### Minimum direct gap and effective electron mass of crystals of three elements

This table lists the minimum direct gap and effective electron mass of 7 crystals of three elements, which I calculated with PBE in ABINIT. All structures come from an earlier relaxation with PBE+D3(BJ), and I used them as they were.

| crystal | structure | minimum direct gap (eV) | electron mass (mₑ) |
|---|---|---|---|
| Ga4TeSe3 | P3m1 | 0.43 | 0.09 |
| Al2PN | P-6m2 | 0.63 | 0.13 |
| Ga2SeS | R3m | 1.14 | 0.16 |
| GaInS2 | R3m | 0.92 | 0.16 |
| LiAsO2 | P4mm | 1.59 | 0.43 |
| HfSnS4 | P3m1 | 1.71 | 0.55 |
| WMoS4 | P-6m2 | 1.55 | 0.56 |

As a rule, the effective electron mass is larger where the minimum direct gap is larger, though not in every case. This does not hold for LiAsO2 and WMoS4: LiAsO2 has the larger minimum direct gap of the two, 1.59 eV against 1.55 eV, and still the smaller effective electron mass, 0.43 mₑ against 0.56 mₑ.

I find the largest effective electron mass for WMoS4 (0.56 mₑ) and the smallest effective electron mass for Ga4TeSe3 (0.09 mₑ). Averaged over the 3 crystals that contain gallium, the effective electron mass is 0.14 mₑ. For the rest it is 0.42 mₑ.